### Maximum atomic spin moment and maximum gap near the Fermi level across a set of point defects in crystals that contain lithium

For 9 point defects in crystals that contain lithium we list here the maximum atomic spin moment and maximum gap near the Fermi level, which were obtained from calculations with PBEsol, carried out in VASP.

| crystal | crystal structure | defect | max. spin moment of an atom (μB) | max. gap near the Fermi level (eV) |
|---|---|---|---|---|
| LiIO3 | P6_3 | I vacancy, cell of 29 atoms | 0.081 | 1.64 |
| CaLiN | Pnma | Ca-on-Li antisite, cell of 24 atoms | 0.041 | 1.42 |
| Li2VCuS4 | P-42m | Mo-doped, cell of 32 atoms | 0.521 | 1.15 |
| LiIn2CuSe4 | I-4 | 25% Ti | 0.719 | 0.75 |
| Li2PNO2 | Cmc2_1 | Sn-doped, cell of 36 atoms | 0.212 | 4.21 |
| LiF | rock salt | Li vacancy, cell of 31 atoms | 0.079 | 9.09 |
| CsRbLiInCl6 | F-43m | Ge-doped, cell of 40 atoms | 0.271 | 1.53 |
| LiAlH4 | P-43m | Cd-doped, cell of 48 atoms | 0.080 | 3.03 |
| NaLiNb2O6 | R3 | 16.7% N | 0.502 | 1.26 |

Among these crystals the maximum gap near the Fermi level is largest for the Li vacancy in LiF, at 9.09 eV, and smallest for LiIn2CuSe4 with 25% Ti, at 0.75 eV. The maximum gap near the Fermi level and the maximum atomic spin moment tend to run in opposite directions: where the maximum gap near the Fermi level is larger, the maximum atomic spin moment is mostly smaller. A departure from this tendency is seen for Sn-doped Li2PNO2 and the Ca-on-Li antisite in CaLiN. Of the two, Sn-doped Li2PNO2 has the larger maximum gap near the Fermi level, 4.21 eV compared with 1.42 eV, whereas its maximum atomic spin moment, 0.212 μB, is larger than the 0.041 μB of the Ca-on-Li antisite in CaLiN.